Crystals that contain iridium and their density and density of states near the Fermi level

This table holds calculated values for 11 crystals that contain iridium. It gives their density and density of states near the Fermi level. r2SCAN in the unnamed code was used.

```json
[
  {"crystal": "PtIr", "structure": "P4/mmm", "density (g/cm³)": 21.824, "DOS within 0.2 eV of the Fermi level (states/eV per atom)": 1.314},
  {"crystal": "CeIr5", "structure": "P6/mmm", "density (g/cm³)": 17.590, "DOS within 0.2 eV of the Fermi level (states/eV per atom)": 1.128},
  {"crystal": "Ta7Ir", "structure": "Pm-3", "density (g/cm³)": 17.169, "DOS within 0.2 eV of the Fermi level (states/eV per atom)": 0.794},
  {"crystal": "IrRu2", "structure": "CdI2 type", "density (g/cm³)": 15.863, "DOS within 0.2 eV of the Fermi level (states/eV per atom)": 0.903},
  {"crystal": "Cr3Co3Ir2", "structure": "P-6m2", "density (g/cm³)": 12.896, "DOS within 0.2 eV of the Fermi level (states/eV per atom)": 1.019},
  {"crystal": "PtIrSi2", "structure": "Pmc2_1", "density (g/cm³)": 12.582, "DOS within 0.2 eV of the Fermi level (states/eV per atom)": 0.131},
  {"crystal": "LaIr2Si2", "structure": "I4/mmm", "density (g/cm³)": 10.902, "DOS within 0.2 eV of the Fermi level (states/eV per atom)": 0.327},
  {"crystal": "BaNiIr2", "structure": "R3m", "density (g/cm³)": 10.683, "DOS within 0.2 eV of the Fermi level (states/eV per atom)": 0.948},
  {"crystal": "Ti3In3Ir2", "structure": "P-62m", "density (g/cm³)": 10.255, "DOS within 0.2 eV of the Fermi level (states/eV per atom)": 0.333},
  {"crystal": "LaIrGe", "structure": "I4_1md", "density (g/cm³)": 9.838, "DOS within 0.2 eV of the Fermi level (states/eV per atom)": 0.441},
  {"crystal": "NiIr2Si6", "structure": "I4/mmm", "density (g/cm³)": 7.780, "DOS within 0.2 eV of the Fermi level (states/eV per atom)": 0.249}
]
```

Crystals with a higher density of states near the Fermi level mostly have a higher density. LaIrGe is an exception. Its density of states near the Fermi level is higher than that of PtIrSi2 (0.441 states/eV per atom against 0.131 states/eV per atom). But its density is lower: 9.838 g/cm³ against 12.582 g/cm³.

A further exception is Cr3Co3Ir2 compared with Ta7Ir. The density of states near the Fermi level of Cr3Co3Ir2 is higher, 1.019 states/eV per atom compared with 0.794 states/eV per atom. Yet its density, 12.896 g/cm³, is lower than the 17.169 g/cm³ of Ta7Ir. The density ranges from 7.780 g/cm³ for NiIr2Si6 to 21.824 g/cm³ for PtIr. Among the crystals, 3 contain silicon. On average, their density is 10.421 g/cm³. The remaining crystals average 14.515 g/cm³.